The following table gives calculated values of density of states near the Fermi level and work function for 10 films that contain arsenic. All values were obtained with PBE in Quantum ESPRESSO.

\begin{tabular}{lrrrr}
\hline
crystal & crystal structure & film & DOS within 0.2 eV of the Fermi level (states/eV per atom) & work function (eV) \\
\hline
Ba6AlIn2As3(010) & – & 8 Å, In at the surface & 1.02 & 2.925 \\
LaCo2As2(101) & I4/mmm & 11.4 Å & 0.67 & 4.424 \\
YAs(001) & rock salt & 17.5 Å & 0.10 & 4.080 \\
Cu2As(001) & P4/nmm & 17.8 Å & 0.41 & 4.733 \\
SrNi2As2(101) & I4/mmm & 7.7 Å & 0.57 & 4.287 \\
Al5As2N3(100) & I-4m2 & 5.3 Å & 0.11 & 4.121 \\
BaCoNiAs2(100) & I-4m2 & 8.1 Å & 0.69 & 3.542 \\
NaCuAs(11-20) & P6\_3/mmc & 6.1 Å & 1.20 & 4.237 \\
InAs(001) & – & 14 Å, As at the surface & 0.64 & 4.575 \\
Nb3Mn3Bi2As4(10-10) & – & 9 Å, Bi at the surface & 0.76 & 4.388 \\
\hline
\end{tabular}

The density of states near the Fermi level ranges from 0.10 states/eV per atom for YAs(001) to 1.20 states/eV per atom for NaCuAs(11-20). Within this set of crystals, the work function does not appear to depend on the density of states near the Fermi level in any systematic way.